The lattice parameter a and density listed here for 10 crystals of space group R3m that contain carbon are calculated values (optB88-vdW, CP2K).

| crystal | a (Å) | density (g/cm³) |
|---|---|---|
| GePb4C5 | 2.991 | 9.1 |
| Si3Ge2C5 | 3.015 | 3.9 |
| NbWC | 3.052 | 12.0 |
| Ti2NbMoC4 | 3.096 | 6.6 |
| Si3Sn2C5 | 3.128 | 4.6 |
| Ta2NbMoC4 | 3.148 | 11.3 |
| Hf2Ti2C3N | 3.167 | 9.4 |
| GePb6C7 | 3.177 | 8.8 |
| Hf2NbMoC4 | 3.210 | 10.7 |
| Zr2NbMoC4 | 3.235 | 7.3 |

No crystal in the table exceeds Zr2NbMoC4 in lattice parameter a (3.235 Å), and none falls below GePb4C5 (2.991 Å). Here the density gives no clear indication of the lattice parameter a. Averaged over the 3 crystals that contain germanium, the lattice parameter a is 3.061 Å, against 3.148 Å for the rest. Along Ti2NbMoC4 3.096 Å, Zr2NbMoC4 3.235 Å, Hf2NbMoC4 3.210 Å the lattice parameter a changes direction at least once going down the group.